# Table of lattice parameter c and elastic constant C11 for crystals of space group P-6m2 that contain sulfur

This table gives the lattice parameter c and elastic constant C11 of 9 crystals of space group P-6m2 that contain sulfur, as obtained from rev-vdW-DF2 calculations carried out in CP2K 2026.2.

```json
[
  {"crystal": "Al2SeS", "c (Å)": 16.0753, "C11 (GPa)": 102},
  {"crystal": "TaWSe2S2", "c (Å)": 12.6857, "C11 (GPa)": 194},
  {"crystal": "TaMoSe2S2", "c (Å)": 12.5999, "C11 (GPa)": 188},
  {"crystal": "ReSeS", "c (Å)": 12.5512, "C11 (GPa)": 74},
  {"crystal": "WMoS4", "c (Å)": 12.3193, "C11 (GPa)": 236},
  {"crystal": "TaWS4", "c (Å)": 12.3145, "C11 (GPa)": 222},
  {"crystal": "TaMoS4", "c (Å)": 12.1899, "C11 (GPa)": 215},
  {"crystal": "HfMoS4", "c (Å)": 12.1272, "C11 (GPa)": 180},
  {"crystal": "MoSnS4", "c (Å)": 12.0378, "C11 (GPa)": 171}
]
```

Knowing the lattice parameter c of a crystal in this set tells one little about its elastic constant C11. Of all entries, WMoS4 shows the highest elastic constant C11, at 236 GPa, while ReSeS shows the lowest elastic constant C11, at 74 GPa.